## Calculated elastic constant C13, elastic constant C33, Young's modulus and elastic constant C11 for crystals of space group P3m1

Here we turn to 9 crystals of space group P3m1. Their elastic constant C13, elastic constant C33, Young's modulus and elastic constant C11, as calculated with PET-MAD-S 1.6 in UPET 0.3.1, are listed in the table that follows.

| crystal | C13 (GPa) | C33 (GPa) | Young's modulus (GPa) | C11 (GPa) |
|---|---|---|---|---|
| HfW2MoN4 | 214.9 | 629.3 | 464 | 483.3 |
| TaAlCN | 153.3 | 374.1 | 235 | 330.7 |
| Si5Ge2SnC4 | 84.8 | 314.8 | 198 | 228.0 |
| AlGa2In3As3N3 | 55.5 | 190.1 | 98 | 135.0 |
| AlGaSbP | 30.1 | 139.3 | 85 | 102.2 |
| Ga2In4Sb3P3 | 32.4 | 110.6 | 65 | 82.4 |
| Mg4TeSe2S | 32.0 | 72.5 | 45 | 70.1 |
| Cd6TeSeS4 | 38.4 | 84.7 | 42 | 75.1 |
| Cd3HgTe2Se2 | 29.1 | 71.6 | 34 | 58.6 |

We can see a general tendency here: where the elastic constant C11 is higher, the elastic constant C13 is mostly higher as well. The tendency does not hold for AlGaSbP and Cd6TeSeS4. With a higher elastic constant C11 (102.2 GPa against 75.1 GPa), AlGaSbP still has a lower elastic constant C13 (30.1 GPa against 38.4 GPa). In the table, HfW2MoN4 has the highest elastic constant C13 and Cd3HgTe2Se2 the lowest, with values of 214.9 GPa and 29.1 GPa respectively. Splitting the table into the 3 crystals that contain nitrogen and those that do not, we find mean values of the elastic constant C13 of 141.2 GPa and 41.1 GPa respectively.

Calculations of this kind do not tell us whether all of these crystals can actually be made, and some of them exist only on paper.